## Table of mean nearest-neighbour distance and elastic constant C12 for crystals that contain potassium

For 9 crystals that contain potassium I have put together the mean nearest-neighbour distance and elastic constant C12 below. None of these numbers are measured. They come from MACE-MPA-0 calculations run in MACE 0.3.16.

\begin{tabular}{lrr}
\hline
crystal & mean nearest-neighbour distance (Å) & C12 (GPa) \\
\hline
K2Ca2BiAs (P4mm) & 3.19 & 9.3 \\
K3AuO (Pm-3m) & 2.85 & 8.4 \\
K4SeS4 (P-43m) & 2.76 & 9.6 \\
Cs2K3NaTeO2 (P-4m2) & 2.72 & 6.9 \\
K2PdF4 (I4/mmm) & 2.29 & 22.6 \\
KTaO3 (cubic perovskite) & 2.18 & 74.7 \\
KScNb2O6 (P4/mmm) & 2.16 & 106.6 \\
KTe2O6 (Fd-3m) & 2.13 & 66.1 \\
Rb2KCr2AgO8 (P-3m1) & 1.99 & 29.5 \\
\hline
\end{tabular}

There is a tendency for a larger mean nearest-neighbour distance to go with a lower elastic constant C12. It is a tendency, not a strict rule. Compare K2Ca2BiAs with Cs2K3NaTeO2: the mean nearest-neighbour distance is 3.19 Å for K2Ca2BiAs and 2.72 Å for Cs2K3NaTeO2, so K2Ca2BiAs has the larger mean nearest-neighbour distance. Even so, its elastic constant C12 of 9.3 GPa is higher than the 6.9 GPa of Cs2K3NaTeO2. With a mean nearest-neighbour distance of 2.16 Å, KScNb2O6 is very close to KTe2O6 at 2.13 Å. Even so, the elastic constant C12 of KScNb2O6 is 106.6 GPa, clearly apart from the 66.1 GPa of KTe2O6. Of the crystals in the table, K2Ca2BiAs has the largest mean nearest-neighbour distance (3.19 Å) and Rb2KCr2AgO8 the smallest mean nearest-neighbour distance (1.99 Å).